I ran PBE calculations in VASP for 8 films that contain selenium, and the table collects the resulting band gap and mean nearest-neighbour distance.

```
crystal,crystal structure,film,band gap (eV),mean nearest-neighbour distance (Å)
MgCdSeS(11-20),P3m1,8.4 Å,2.13,2.490
ZnAg2SiSe4(100),I-4,6.0 Å,1.60,2.357
Lu2SeO2(0001),–,"12 Å, Se at the surface",1.04,2.382
MgHg2SeS2(11-20),P3m1,4.3 Å,2.15,2.422
CdHgTeSe(11-20),R3m,9.1 Å,0.95,2.699
CrSe(10-10),NiAs type,13.1 Å,0.00,2.636
Fe2TeSe(11-20),P-6m2,6.0 Å,0.00,2.341
HgSe(110),zinc blende,8.9 Å,0.58,2.632
```

In this table there is no clear relation between the mean nearest-neighbour distance and the band gap. CdHgTeSe(11-20) has the largest mean nearest-neighbour distance, at 2.699 Å, while Fe2TeSe(11-20) has the smallest, at 2.341 Å.